# Density and mean nearest-neighbour distance for a set of crystals of three elements

This entry covers 10 crystals of three elements. Their density and mean nearest-neighbour distance were calculated with rev-vdW-DF2, using CP2K. The mean atomic mass is given for reference. It follows from the formula alone.

```
crystal	structure	density (g/cm³)	mean atomic mass (u)	mean nearest-neighbour distance (Å)
WMoO6	Imma	5.526	47.0	1.817
AlWB	Cmcm	10.555	73.9	2.169
Ti3TaC4	R-3m	7.459	46.6	2.173
BaFe2P2	I4/mmm	5.754	62.2	2.433
CsBiF4	R-3m	5.657	69.6	2.455
NbSeS	P6_3mc	5.479	68.0	2.532
TiPdGe	P4/nmm	7.721	75.6	2.621
TaInSe4	P-6m2	6.962	101.9	2.701
HgCdTe2	R3m	6.458	142.1	2.870
Ba4BiAs	Cmcm	5.390	138.9	3.489
```

The mean nearest-neighbour distance ranges from 1.817 Å for WMoO6 to 3.489 Å for Ba4BiAs. Sorting by mean nearest-neighbour distance roughly sorts by mean atomic mass in the same direction. The match is not exact. BaFe2P2 and AlWB do not fit the tendency. The mean nearest-neighbour distance is 2.433 Å for BaFe2P2 and 2.169 Å for AlWB. The mean atomic mass is 62.2 u for BaFe2P2 and 73.9 u for AlWB, so the mean atomic mass of BaFe2P2 is lower.